**Distance to the site's neighbours, change in volume per atom and substitution energy of point defects in crystals that contain tungsten**

For each of 10 point defects in crystals that contain tungsten, the table shows the distance to the site's neighbours, change in volume per atom and substitution energy. These figures were computed with PET-OMat-S, using UPET 0.3.1.

```
crystal	crystal structure	defect	mean distance to neighbours (Å)	change in volume (%)	substitution energy (eV)
WC	WC type	N-doped, cell of 36 atoms	2.2138	-0.1	-0.879
ThWB4	Cmmm	Ta-doped, cell of 24 atoms	2.4673	0.7	-0.434
W3Si5Ge	Fmm2	V-doped, cell of 27 atoms	2.6135	-0.5	-0.419
Zr4WC5	R-3m	Hf-doped, cell of 40 atoms	2.3080	0.0	-0.170
WB2	P6_3/mmc	Cr-doped, cell of 48 atoms	2.3099	-0.8	-0.154
NbW2Mo2C5	P3m1	Ti-doped, cell of 40 atoms	2.2328	-0.1	0.024
Co3W	P6_3/mmc	Ni-doped, cell of 24 atoms	2.5404	0.2	0.047
TaWMo	I4mm	Nb-doped, cell of 27 atoms	2.9797	0.0	0.201
W2Mo5	C2/m	Cr-doped, cell of 28 atoms	2.7152	-0.8	0.369
NbW2	cubic Laves	Na-doped, cell of 24 atoms	3.1597	0.5	2.709
```

Where the substitution energy is higher, the distance to the site's neighbours is mostly larger too. Ti-doped NbW2Mo2C5 and Ta-doped ThWB4 go against this. Although Ti-doped NbW2Mo2C5 has the higher substitution energy of the two (0.024 eV and −0.434 eV), its distance to the site's neighbours of 2.2328 Å is smaller than the 2.4673 Å of Ta-doped ThWB4. Among these crystals, Na-doped NbW2 has the highest substitution energy (2.709 eV) and N-doped WC the lowest substitution energy (−0.879 eV).

These energies are for neutral defects. The pure elements serve as the source and sink of atoms.